**Table of interlayer binding energy and band gap for sheets that contain selenium**

The table below lists the interlayer binding energy and band gap of 8 sheets that contain selenium, calculated with r2SCAN+rVV10 in VASP.

| crystal | form | binding energy of the two layers (J/m²) | band gap (eV) |
|---|---|---|---|
| InSe | parallel, Se over Se | 0.132 | 1.673 |
| PtSe2 | parallel, Se over Se | 0.177 | 1.208 |
| PtSeS | turned 180°, Se over Se | 0.326 | 0.998 |
| ZrSeS | turned 180°, S over Se | 0.169 | 0.912 |
| Ge2BiSbSe5 | parallel, Se over Se | 0.182 | 0.686 |
| BiSbTe2Se | parallel, Te over Se | 0.295 | 0.658 |
| TaSe2 | turned 180°, Se over a hollow | 0.343 | 0.000 |
| GeSb2Se4 | parallel, Se over Se | 0.187 | 0.000 |

Separating the 3 crystals that contain antimony from the rest gives mean band gap values of 0.448 eV and 0.958 eV respectively. In most cases, a crystal with a higher interlayer binding energy than another has the smaller band gap of the two. The tendency does not hold for PtSeS and Ge2BiSbSe5: PtSeS has the higher interlayer binding energy of the two, 0.326 J/m² against 0.182 J/m², but its band gap, 0.998 eV, is larger than that of Ge2BiSbSe5, 0.686 eV.